Minimum direct gap and formation energy of crystals of three elements

In this section we look at 14 crystals of three elements, whose minimum direct gap and formation energy were calculated with PBEsol+D3(BJ) in VASP 6.6.1 and are given in the table below. The mean atomic mass in the table is not a result of the calculations but follows directly from the formula.

| crystal | structure | minimum direct gap (eV) | mean atomic mass (u) | formation energy (eV/atom) |
|---|---|---|---|---|
| MgAl2H8 | P-3m1 | 4.79 | 7.85 | 0.01 |
| NaHS | P2_1/m | 3.35 | 18.69 | −0.80 |
| NaHS | Pbcm | 3.19 | 18.69 | −0.79 |
| NaHS | R3m | 3.35 | 18.69 | −0.79 |
| GaAlN2 | Pmn2_1 | 3.02 | 31.18 | −1.13 |
| AlGa2N3 | P6_3mc | 2.60 | 34.74 | −0.99 |
| Mg2SbN3 | Cmc2_1 | 1.48 | 35.40 | −0.56 |
| GaBP2 | P-4m2 | 0.57 | 35.62 | −0.20 |
| MgGeP2 | I-42d | 1.22 | 39.72 | −0.25 |
| AlGa2P3 | P6_3mc | 1.62 | 43.23 | −0.41 |
| Al4SbAs3 | P-43m | 0.61 | 56.81 | −0.25 |
| In2SeS | R3m | 0.49 | 85.17 | −0.50 |
| In2TeSe | R3m | 0.27 | 109.05 | −0.30 |
| Cd3PbTe4 | P-43m | 1.30 | 131.85 | −0.16 |

The minimum direct gap is largest for MgAl2H8, where it reaches 4.79 eV, and smallest for In2TeSe, where it comes to 0.27 eV. We can see a general tendency here: where the minimum direct gap is larger, the mean atomic mass is mostly lower. The tendency does not hold for Cd3PbTe4 and GaBP2. With a larger minimum direct gap (1.30 eV against 0.57 eV), Cd3PbTe4 still has a higher mean atomic mass (131.85 u against 35.62 u). If we separate out the 4 crystals that contain hydrogen, their mean minimum direct gap comes to 3.67 eV, compared with 1.32 eV for the others.